The following entries cover 8 crystals that contain arsenic. Their densities of states near the Fermi level are calculated values, obtained with PBE+rVV10L in VASP. Structural relaxation had been carried out earlier with PBE. The mean atomic mass is not a calculated result but follows directly from the formula.

| crystal | mean atomic mass (u) | DOS within 0.2 eV of the Fermi level (states/eV per atom) |
|---|---|---|
| Cu2As2TeSe2S3 (Cm) | 65.87 | 0.30 |
| Ag2As2TeSe2S3 (Cm) | 74.73 | 0.31 |
| ZnSiSbAs (R3m) | 72.54 | 0.34 |
| Au2As2TeSe2S3 (Cm) | 92.55 | 0.37 |
| SrPd2As2 (I4/mmm) | 90.06 | 0.41 |
| Mo2AsP (Pmc2_1) | 74.45 | 0.59 |
| TiMnSbAs (P3m1) | 74.87 | 0.69 |
| TiMnBiAs (P3m1) | 96.68 | 0.74 |

Of the crystals listed, TiMnBiAs has the highest density of states near the Fermi level, at 0.74 states/eV per atom, and Cu2As2TeSe2S3 the lowest, at 0.30 states/eV per atom. There is a general tendency for the mean atomic mass to be higher in crystals with a higher density of states near the Fermi level.

Compared with Au2As2TeSe2S3, Mo2AsP has the higher density of states near the Fermi level (0.59 states/eV per atom against 0.37 states/eV per atom) and yet the lower mean atomic mass (74.45 u against 92.55 u). The 3 crystals that contain sulfur have a mean density of states near the Fermi level of 0.33 states/eV per atom, against 0.55 states/eV per atom for the others.

Calculations of this kind do not show whether all of these crystals can be made, and some exist only on paper.